The table below lists the minimum direct gaps of 11 crystals of space group P2_1/c, as calculated with r2SCAN+rVV10 in VASP. The crystal structures used here had previously been relaxed with r2SCAN+D3(BJ). Mean atomic masses were derived from the formulas and are not outputs of the calculations.

```
crystal,minimum direct gap (eV),mean atomic mass (u)
H10C14SNO,1.44,9
H3SeC4,2.59,16
TeH3CCl3,3.40,31
ZnSnN2,0.46,53
AsS,1.99,53
SiBr4,4.71,70
AuCl3,1.48,76
Se,1.49,79
Hg2MoO4,2.10,80
ZrSe2,1.00,83
InTeI,1.48,123
```

Of the crystals listed, SiBr4 has the largest minimum direct gap, 4.71 eV, and ZnSnN2 has the smallest minimum direct gap, 0.46 eV. No tendency linking the minimum direct gap to the mean atomic mass could be identified from these data.